We calculated the transverse speed of sound, bulk modulus and elastic constant C11 of 13 crystals that contain titanium with PET-OMat-S, using UPET 0.3.1, and list them in the following table. The mean atomic mass is taken from the formulas. It is not an output of the calculations.

| crystal | structure | transverse speed of sound (km/s) | mean atomic mass (u) | bulk modulus (GPa) | C11 (GPa) |
|---|---|---|---|---|---|
| Ti2NbAl12Mo | P4/mmm | 4.534 | 38.0 | 114 | 187.66 |
| Ti4PdSi | P-6m2 | 2.753 | 54.3 | 127 | 202.34 |
| LiTiS2 | R-3m | 3.606 | 29.7 | 63 | 123.74 |
| Ti2NbC2N | I4mm | 5.272 | 37.8 | 266 | 490.79 |
| TiAl6W | P4/mmm | 3.902 | 49.2 | 121 | 187.66 |
| Zr2TiTaN4 | P4/mmm | 3.856 | 58.4 | 267 | 536.92 |
| Ti2VCN2 | P-3m1 | 5.734 | 31.1 | 271 | 504.27 |
| Zr2TiMoN4 | P3m1 | 4.306 | 47.8 | 249 | 405.73 |
| BaTiO3 | cubic perovskite | 4.198 | 46.6 | 160 | 275.25 |
| HfTi2CN2 | I4/mmm | 4.531 | 52.4 | 253 | 457.91 |
| Hf2TiSiO8 | I-4m2 | 3.394 | 46.7 | 208 | 364.70 |
| MgTi2CoO6 | R3 | 4.110 | 27.5 | 164 | 300.73 |
| NaTiIN | R3m | 2.571 | 52.9 | 59 | 142.94 |

A higher bulk modulus mostly goes with a higher elastic constant C11, though not in every case. LiTiS2 runs against this trend: its bulk modulus is higher than that of NaTiIN (63 GPa against 59 GPa), yet its elastic constant C11 is lower (123.74 GPa against 142.94 GPa). Averaged over the 3 crystals that contain carbon, the bulk modulus is 263 GPa, against 153 GPa for the rest. NaTiIN sits at the bottom of the bulk modulus range with 59 GPa, and Ti2VCN2 at the top with 271 GPa.